## Calculated minimum direct gaps of crystals that contain nitrogen

We calculate the minimum direct gaps of 13 crystals that contain nitrogen with LDA, using VASP 6.6.1, and collect the results in the table below. You start from structures that were already relaxed with PBEsol. The mean atomic mass is not a result of the calculations. It follows directly from the formula.

```
crystal	structure	mean atomic mass (u)	minimum direct gap (eV)
Si3N4	I-43d	20	4.120
Ca2VN3	C2/c	29	1.778
Y2Sc2InN5	Immm	45	0.550
Sc3Si6N11	P4bm	23	2.468
Si3Ge2SnN8	C2/m	33	1.233
SiGeN2O	P2_1	29	3.660
Sc2Ga5InN8	P-42m	42	2.094
TiSi2GeN4O2	P1	26	2.622
ZrSi2Ge3N8	Pm	34	2.333
Sn3N4	P31c	59	0.320
Sc5InN6	Cmmm	35	0.355
Y3Si6N11	P4bm	29	2.980
ScAl2InN4	P3m1	34	1.587
```

As the minimum direct gap rises, the mean atomic mass tends to fall. SiGeN2O does not fit this tendency: its minimum direct gap is larger than that of Sc3Si6N11 (3.660 eV against 2.468 eV), yet its mean atomic mass is higher, 29 u against 23 u. Another exception appears for Sc2Ga5InN8 and Si3Ge2SnN8. The minimum direct gap of Sc2Ga5InN8 is larger than that of Si3Ge2SnN8, at 2.094 eV versus 1.233 eV, but Sc2Ga5InN8 has a higher mean atomic mass: 42 u compared with 33 u. The minimum direct gap ranges from 0.320 eV for Sn3N4 up to 4.120 eV for Si3N4.